Calculated density, formation energy and band gap of crystals that contain lanthanum

The following values of density, formation energy and band gap were calculated for 10 crystals that contain lanthanum with BEEF-vdW, using VASP. The mean atomic mass is not a calculated result but follows from the formula.

```
crystal          structure  density (g/cm³)  formation energy (eV/atom)  mean atomic mass (u)  band gap (eV)
La2InSi               Amm2            5.897                      -0.547                   105            0.0
La2SiGe               Amm2            5.924                      -0.757                    95            0.0
La2ZnSi               Amm2            5.751                      -0.519                    93            0.0
La2AlSi               Amm2            5.051                      -0.586                    83            0.0
La2TaN3O              Immm            8.110                      -1.787                    74            0.5
La2O3                P-3m1            6.425                      -3.525                    65            3.8
La2O3                  R-3            5.617                      -3.449                    65            3.7
LaGaO3    cubic perovskite            7.040                      -2.680                    51            3.4
La2Si2O7              C2/m            4.463                      -3.263                    41            4.5
LaYSi2O7                C2            4.230                      -3.292                    36            4.5
```

In most cases, a higher mean atomic mass goes with a smaller band gap. The tendency does not hold for La2O3 (P-3m1) and LaGaO3. The mean atomic mass of La2O3 (P-3m1) is higher, 65 u against 51 u, but its band gap, 3.8 eV, is larger than that of LaGaO3, 3.4 eV. Crystals that contain oxygen, 6 in number, average a band gap of 3.4 eV. The rest average 0.0 eV.